**Films with (110) faces that contain sulfur: ionisation energy, electron affinity, mean nearest-neighbour distance and band gap**

Listed here are 11 films with (110) faces that contain sulfur with their ionisation energy, electron affinity, mean nearest-neighbour distance and band gap. All values were calculated with PBEsol in VASP.

```
crystal            crystal structure                    film  ionisation energy (eV)  electron affinity (eV)  mean nearest-neighbour distance (Å)  band gap (eV)
Cd2As2SO6(110)                     –  11 Å, S at the surface                    6.83                    4.96                                1.835          1.873
SiS2(110)                      I-42d                   7.6 Å                    6.70                    4.42                                2.069          2.289
CdS(110)                 zinc blende                  12.5 Å                    5.99                    4.51                                2.485          1.472
AgGaS2(110)                    I-42d                  12.0 Å                    5.97                    4.36                                2.307          1.617
InAgS2(110)                    I-42d                   8.2 Å                    5.84                    4.62                                2.431          1.228
Zr3Sn3Te2S10(110)                  –  8 Å, Te at the surface                    5.63                    5.34                                2.479          0.296
Cd2TeS(110)                        –   9 Å, S at the surface                    5.53                    4.54                                2.585          0.990
Zn5S3O2(110)                       –  10 Å, O at the surface                    5.51                    4.30                                2.115          1.213
NiS2(110)                       Pa-3                   3.9 Å                    5.47                    5.32                                2.103          0.158
Be3Te2S(110)                       –  12 Å, S at the surface                    5.09                    3.61                                2.257          1.483
Sn2SeS(110)                        –   8 Å, S at the surface                    4.54                    3.88                                2.710          0.664
```

There is a tendency for the ionisation energy to be higher where the band gap is larger. Compared with Zr3Sn3Te2S10(110), Be3Te2S(110) has the larger band gap (1.483 eV against 0.296 eV), but its ionisation energy, 5.09 eV, is lower than the 5.63 eV of Zr3Sn3Te2S10(110). For band gap, the extremes are SiS2(110) with 2.289 eV and NiS2(110) with 0.158 eV.